Below are calculated values of the change in volume per atom, density of states near the Fermi level and distance to the site's neighbours for 11 point defects in crystals that contain silver. The method is PBEsol, and the program is VASP 6.6.1.

| crystal | crystal structure | defect | change in volume (%) | DOS within 0.4 eV of the Fermi level (states/eV per atom) | mean distance to neighbours (Å) |
|---|---|---|---|---|---|
| AgIrSi2 | Pmn2_1 | 25% Co | -2.284 | 0.371 | 2.60 |
| AgAuSb | P4/nmm | Ni-doped, cell of 24 atoms | -2.138 | 0.347 | 2.73 |
| In2Ag9Au | P4/mmm | 11.1% Pt | -1.455 | 0.318 | 2.88 |
| AlAg | R-3m | Cu-doped, cell of 32 atoms | -1.037 | 0.334 | 2.79 |
| AgAu2 | Immm | 10% Ga | -0.379 | 0.274 | 2.85 |
| Ag | hcp | Ge-doped, cell of 36 atoms | -0.275 | 0.276 | 2.86 |
| AgAu | R-3m | Cd-doped, cell of 32 atoms | 0.448 | 0.288 | 2.89 |
| AlCu3Ag4 | Pmm2 | 6.25% Cd | 0.590 | 0.305 | 2.81 |
| TiAg | P4/nmm | 25% In | 3.206 | 0.663 | 2.93 |
| Ag2AuSn | P3m1 | 25% Cd | 3.495 | 0.327 | 3.11 |
| Al4Ag | P-6m2 | 25% Pb | 5.658 | 0.386 | 3.34 |

At the top of the range in change in volume per atom stands Al4Ag with 25% Pb, with 5.658 %. At the bottom stands AgIrSi2 with 25% Co, with -2.284 %. Crystals with a larger distance to the site's neighbours mostly have a larger change in volume per atom as well. There are exceptions. The tendency fails for In2Ag9Au with 11.1% Pt and AlCu3Ag4 with 6.25% Cd. Of the two, In2Ag9Au with 11.1% Pt has the larger distance to the site's neighbours, with 2.88 Å against 2.81 Å. But the change in volume per atom of In2Ag9Au with 11.1% Pt is smaller: -1.455 % against 0.590 %.